Calculated ionisation energy, electron affinity and minimum direct gap of films with (010) faces that contain oxygen

This page collects calculated ionisation energy, electron affinity and minimum direct gap for 10 films with (010) faces that contain oxygen. The calculations used PBE as implemented in GPAW 26.7.0. Before these calculations, all structures had been relaxed with PBEsol.

\begin{tabular}{lrrrrr}
\hline
crystal & crystal structure & film & ionisation energy (eV) & electron affinity (eV) & minimum direct gap (eV) \\
\hline
MgSnO2(010) & P2\_1/m & 7.0 Å & 4.58 & 2.9 & 1.724 \\
TiGeO4(010) & Cmmm & 9.6 Å & 7.42 & 6.6 & 0.792 \\
Mg2SnO4(010) & Pbam & 9.8 Å & 6.76 & 3.8 & 3.099 \\
TiO2(010) & Pnma & 7.5 Å & 7.71 & 4.3 & 3.408 \\
CsCNO(010) & Pnma & 9.6 Å & 5.50 & 1.1 & 4.428 \\
SrSnO2(010) & P2\_1/m & 8.9 Å & 3.90 & 1.9 & 2.212 \\
HfO2(010) & – & 8 Å, Hf at the surface & 3.67 & 1.8 & 1.826 \\
Ta2O5(010) & Cmmm & 6.5 Å & 5.58 & 3.8 & 2.732 \\
Nb2O5(010) & Pmmn & 19.3 Å & 5.75 & 4.6 & 1.827 \\
SiGeSn2O8(010) & Cmm2 & 9.6 Å & 7.11 & 6.3 & 0.843 \\
\hline
\end{tabular}

Crystals with a higher ionisation energy mostly have a larger electron affinity as well. The tendency does not hold for TiO2(010) and SiGeSn2O8(010). With an ionisation energy of 7.71 eV against 7.11 eV, TiO2(010) still has an electron affinity of 4.3 eV, which is smaller than the 6.3 eV of SiGeSn2O8(010). With an ionisation energy of 5.50 eV for CsCNO(010) and 5.58 eV for Ta2O5(010), the two are close in ionisation energy, yet their electron affinities differ clearly: 1.1 eV against 3.8 eV.